Computed surface energy and mean nearest-neighbour distance for a set of films that contain gallium

Calculated values (MACE-MPA-0, MACE) of the surface energy and mean nearest-neighbour distance are tabulated for 16 films that contain gallium.

\begin{tabular}{lrrrr}
\hline
crystal & crystal structure & film & surface energy (J/m²) & mean nearest-neighbour distance (Å) \\
\hline
Ga3AlN4(11-20) & P3m1 & 6.3 Å & 1.662 & 1.875 \\
ScGaO3(100) & C2/m & 19.0 Å & 0.543 & 1.905 \\
ScZnGaO4(11-20) & R3m & 6.5 Å & 0.975 & 1.941 \\
MgGaInO4(11-20) & R3m & 8.4 Å & 1.078 & 1.980 \\
GaBP2(11-20) & R3m & 7.0 Å & 0.429 & 2.041 \\
GaInSbN(11-20) & P3m1 & 7.8 Å & 0.235 & 2.160 \\
Ga3In2As3N2(100) & Imm2 & 5.8 Å & 0.547 & 2.254 \\
AlGa2P3(100) & Cmc2\_1 & 17.5 Å & 0.642 & 2.358 \\
AlGa2InP4(010) & Cm & 5.9 Å & 0.681 & 2.363 \\
Ga5As4P(11-20) & R3m & 7.9 Å & 0.579 & 2.432 \\
AlGa4As5(100) & I-4 & 18.0 Å & 0.841 & 2.493 \\
GaIn2As2P(11-20) & P3m1 & 8.3 Å & 0.491 & 2.515 \\
GaRu3(100) & I4/mmm & 7.4 Å & 2.074 & 2.619 \\
GaSb(110) & zinc blende & 10.8 Å & 0.440 & 2.655 \\
NbGa3(100) & I4/mmm & 7.5 Å & 1.467 & 2.686 \\
Ti2AlGa(110) & Pmmm & 9.3 Å & 1.533 & 2.746 \\
\hline
\end{tabular}

No clear relation between the mean nearest-neighbour distance and the surface energy is seen in this table. Ga3AlN4(11-20) and ScGaO3(100) have nearly the same mean nearest-neighbour distance (1.875 Å and 1.905 Å) but clearly different surface energies (1.662 J/m² and 0.543 J/m²). The mean nearest-neighbour distance of Ti2AlGa(110), 2.746 Å, is the largest mean nearest-neighbour distance in the table. At the other end stands Ga3AlN4(11-20) with 1.875 Å.